**Point defects in crystals that contain sulfur: distance to the site's neighbours and change in volume per atom**

The table lists distance to the site's neighbours and change in volume per atom for 13 point defects in crystals that contain sulfur. All values were calculated with PBE+D3(BJ) in the unnamed plane-wave code.

```
crystal     crystal structure                                                             defect  mean distance to neighbours (Å)  change in volume (%)
TaW3Se4S4                P3m1                                         Sc-doped, cell of 36 atoms                            2.612                  1.61
Ga2In2Se3S               P3m1                                         Cd-doped, cell of 32 atoms                            2.655                  0.24
HfS2                CdI2 type                                         Sb-doped, cell of 27 atoms                            2.598                  0.90
VWSeS3                   P3m1                                         Te-doped, cell of 24 atoms                            2.674                  1.71
NiPS3                    C2/m                                                             25% Mg                            2.561                  3.39
Sb2S3                    R-3m                 12.5% Pb, −0.5% biaxial strain in the (0001) plane                            2.881                 −0.60
Pt2TeSe2S                P3m1                                                           11.1% Cl                            2.552                 −0.07
Mo4Te3S5                 P3m1                                          V-doped, cell of 48 atoms                            2.662                 −0.57
Zr2TeS3                  P3m1  I-doped, +3% biaxial strain in the (0001) plane, cell of 24 atoms                            3.039                  4.21
Hf2TeSe2S                P3m1                                                           11.1% Br                            2.778                 −0.02
VMoS4                   P-6m2                                         Sc-doped, cell of 24 atoms                            2.477                  2.69
HfSnS4                  P-3m1                                                             25% Al                            2.453                 −2.88
In4TeSe2S                P3m1                                         Bi-doped, cell of 32 atoms                            2.848                  2.84
```

The distance to the site's neighbours does not follow the change in volume per atom in any clear way here. Consider the 3 crystals that contain hafnium. Their change in volume per atom averages −0.67 %. The remaining crystals average 1.54 %.